Computed formation energy and lattice parameter a across a set of crystals with the Heusler structure that contain molybdenum

Listed here are 9 crystals with the Heusler structure that contain molybdenum together with their formation energy and lattice parameter a, which were obtained from LDA calculations in VASP. The column of mean atomic masses is derived from the formulas rather than computed.

<table>
<tr><th>crystal</th><th>mean atomic mass (u)</th><th>formation energy (eV/atom)</th><th>a (Å)</th></tr>
<tr><td>Ta2CdMo</td><td>142.56</td><td>0.2727</td><td>6.4832</td></tr>
<tr><td>Ta2HgMo</td><td>164.61</td><td>0.2693</td><td>6.5028</td></tr>
<tr><td>Ta2GaMo</td><td>131.89</td><td>-0.0008</td><td>6.3423</td></tr>
<tr><td>TiAlMo2</td><td>66.69</td><td>-0.0056</td><td>6.1825</td></tr>
<tr><td>TiNbMo2</td><td>83.17</td><td>-0.1180</td><td>6.2775</td></tr>
<tr><td>AlOs2Mo</td><td>125.85</td><td>-0.1371</td><td>6.0772</td></tr>
<tr><td>AlNi2Mo</td><td>60.08</td><td>-0.2228</td><td>5.7983</td></tr>
<tr><td>AlCo2Mo</td><td>60.20</td><td>-0.2261</td><td>5.7626</td></tr>
<tr><td>AlFe2Mo</td><td>58.66</td><td>-0.3029</td><td>5.7402</td></tr>
</table>

In most cases, a higher formation energy goes together with a larger lattice parameter a. This does not hold for Ta2CdMo compared with Ta2HgMo. With a higher formation energy, 0.2727 eV/atom versus 0.2693 eV/atom, Ta2CdMo nonetheless has a smaller lattice parameter a, 6.4832 Å versus 6.5028 Å. A mean lattice parameter a of 5.9122 Å is found for the 5 entries that contain aluminium, while the remaining entries give 6.4014 Å. With 6.5028 Å, Ta2HgMo shows the largest lattice parameter a in the table, while the smallest lattice parameter a, 5.7402 Å, belongs to AlFe2Mo.